### A table of maximum gap near the Fermi level and maximum atomic spin moment for point defects in crystals that contain germanium

We calculated the maximum gap near the Fermi level and maximum atomic spin moment of 6 point defects in crystals that contain germanium with HSE06+D3(BJ), using VASP 6.6.1, and collected the results in the table. The structures used here come from an earlier relaxation with PBE, a different method.

| crystal | crystal structure | defect | max. gap near the Fermi level (eV) | max. spin moment of an atom (μB) |
|---|---|---|---|---|
| Si3GeSn4O16 | Imm2 | Sn vacancy (site 3 of 4), cell of 23 atoms | 1.40 | 0.664 |
| Si4GeSnN8 | Pm | Si vacancy (site 1 of 4), cell of 27 atoms | 1.01 | 0.630 |
| SiGeSn2O8 | Cmmm | Sn vacancy, cell of 23 atoms | 1.89 | 0.606 |
| Ge3N4 | P6_3/m | Al-doped, cell of 28 atoms | 2.48 | 0.225 |
| Si2GeN4 | Cc | Sb-doped, cell of 28 atoms | 1.41 | 0.180 |
| Si5GeN8 | I-4 | Al-doped, cell of 28 atoms | 4.35 | 0.075 |

The largest maximum gap near the Fermi level in the table belongs to Al-doped Si5GeN8 (4.35 eV), the smallest to the Si vacancy in Si4GeSnN8 (1.01 eV). Crystals with a larger maximum gap near the Fermi level mostly have a smaller maximum atomic spin moment. One pair that goes against it is the Sn vacancy in Si3GeSn4O16 (maximum gap near the Fermi level 1.40 eV, maximum atomic spin moment 0.664 μB) and the Si vacancy in Si4GeSnN8 (maximum gap near the Fermi level 1.01 eV, maximum atomic spin moment 0.630 μB). The Sn vacancy in Si3GeSn4O16 has the larger maximum gap near the Fermi level, yet its maximum atomic spin moment is larger. For the Sn vacancy in Si3GeSn4O16 the maximum gap near the Fermi level is 1.40 eV and the maximum atomic spin moment 0.664 μB. For Sb-doped Si2GeN4 these are 1.41 eV and 0.180 μB: nearly the same maximum gap near the Fermi level, clearly different maximum atomic spin moment.